## Calculated band gap, ionisation energy and electron affinity of films that contain sulfur

The table lists the band gap, ionisation energy and electron affinity of 13 films that contain sulfur, calculated with SCAN in VASP 6.6.1. The crystal structures had been relaxed beforehand with a different method, r2SCAN.

| crystal | crystal structure | film | band gap (eV) | ionisation energy (eV) | electron affinity (eV) |
|---|---|---|---|---|---|
| ZrHfS4(100) | I-4m2 | 10.1 Å | 1.252 | 6.4 | 5.10 |
| InAgS2(010) | Pna2_1 | 16.3 Å | 1.265 | 6.0 | 4.75 |
| Zr2HfS6(0001) | P-3m1 | 8.7 Å | 0.963 | 5.7 | 4.73 |
| Hg3TeS2(11-20) | P3m1 | 8.8 Å | 0.841 | 5.4 | 4.60 |
| MgCd2S3(010) | Imm2 | 18.4 Å | 2.330 | 6.6 | 4.23 |
| Cd2HgTeS2(11-20) | P3m1 | 4.3 Å | 1.962 | 5.8 | 3.88 |
| Cd2HgTe2S(010) | Imm2 | 4.5 Å | 1.590 | 5.4 | 3.78 |
| TlS(101) | I4/mcm | 5.1 Å | 1.618 | 5.2 | 3.55 |
| RbKS3(100) | Cmc2_1 | 14.7 Å | 1.698 | 4.8 | 3.12 |
| YbS(001) | rock salt | 14.1 Å | 2.276 | 5.2 | 2.96 |
| CsCrS2(11-20) | R-3m | 7.3 Å | 0.874 | 3.2 | 2.37 |
| KYS2(11-20) | R-3m | 4.1 Å | 3.526 | 5.6 | 2.05 |
| SrS(110) | rock salt | 16.9 Å | 2.483 | 4.3 | 1.80 |

The electron affinity is largest for ZrHfS4(100) and smallest for SrS(110). A higher ionisation energy generally goes with a larger electron affinity, although not in every case. A departure from this pattern appears for KYS2(11-20) and TlS(101). The ionisation energy is higher for KYS2(11-20) (5.6 eV) than for TlS(101) (5.2 eV), yet the electron affinity is smaller for KYS2(11-20) (2.05 eV) than for TlS(101) (3.55 eV). With ionisation energy values of 5.7 eV and 5.6 eV, Zr2HfS6(0001) and KYS2(11-20) are close in ionisation energy. Their electron affinity values, 4.73 eV and 2.05 eV, are clearly apart.